Formation energy and net spin moment per atom across crystals that contain fluorine, calculated values

The formation energy and net spin moment per atom of 13 crystals that contain fluorine are tabulated below. I obtained them from calculations with PBE+U, carried out in VASP.

```
crystal                formation energy (eV/atom)  net moment per atom (μB)
Mn3O2F4 (P4_2/mnm)                         -2.548                     1.444
V8Mn2O15F5 (Amm2)                          -2.569                     0.633
CoMoO3F2 (Cmcm)                            -2.154                     0.429
CsRb2NiF6 (R-3)                            -2.623                     0.300
Rb4MnCu3F12 (Amm2)                         -2.516                     0.181
Sr2Mg2NiF10 (C2/m)                         -3.660                     0.133
Na2VF6 (P4_2/mnm)                          -3.129                     0.111
CsK3V2F12 (P-4m2)                          -3.166                     0.111
Rb4Mg3NiF12 (Cmmm)                         -3.306                     0.100
CsFe4O5F (C2/m)                            -1.454                     0.000
CsRb2Cr2F9 (P6_3/mmc)                      -3.089                     0.000
LiNi3F7 (C2/c)                             -2.376                     0.000
RbKVF5 (C2/m)                              -3.204                     0.000
```

Net spin moment per atom and formation energy do not appear to be related in any obvious way here.